# How films with (010) faces compare in minimum direct gap, ionisation energy and electron affinity

The table below lists the minimum direct gap, ionisation energy and electron affinity of 8 films with (010) faces, all calculated with HSE06@PBE in GPAW. Before these calculations, the crystal structures were relaxed with r2SCAN.

```
crystal         crystal structure    film  minimum direct gap (eV)  ionisation energy (eV)  electron affinity (eV)
MgCd2S3(010)                 Imm2  18.4 Å                    2.829                     6.9                    4.12
AlIn2P3(010)                   Cc  10.5 Å                    2.179                     5.7                    3.55
TlBS3(010)                 P2_1/c  17.6 Å                    2.959                     5.3                    2.62
GaIn2AsP2(010)               Imm2  18.4 Å                    1.402                     5.3                    3.93
Ga6As5P(010)                   Cm  11.9 Å                    1.856                     5.3                    3.75
CaH2(010)                    Pnma   8.9 Å                    4.333                     5.1                    0.87
Al2InSb3(010)                Imm2  20.2 Å                    1.608                     5.0                    3.83
ZrO2(010)                  P2_1/c   7.8 Å                    3.555                     4.9                    1.33
```

At the top stands CaH2(010), whose minimum direct gap of 4.333 eV is the largest in the table. At the other end lies GaIn2AsP2(010), at 1.402 eV. Sorting the table by minimum direct gap reveals a broad trend: crystals with a larger minimum direct gap mostly have a smaller electron affinity. One pair that goes against it is MgCd2S3(010) and Ga6As5P(010). Although MgCd2S3(010) has the larger minimum direct gap, 2.829 eV compared with 1.856 eV, its electron affinity of 4.12 eV is larger than the 3.75 eV of Ga6As5P(010). Those that contain indium, 3 in all, reach a mean minimum direct gap of 1.730 eV, while the remaining crystals average 3.106 eV.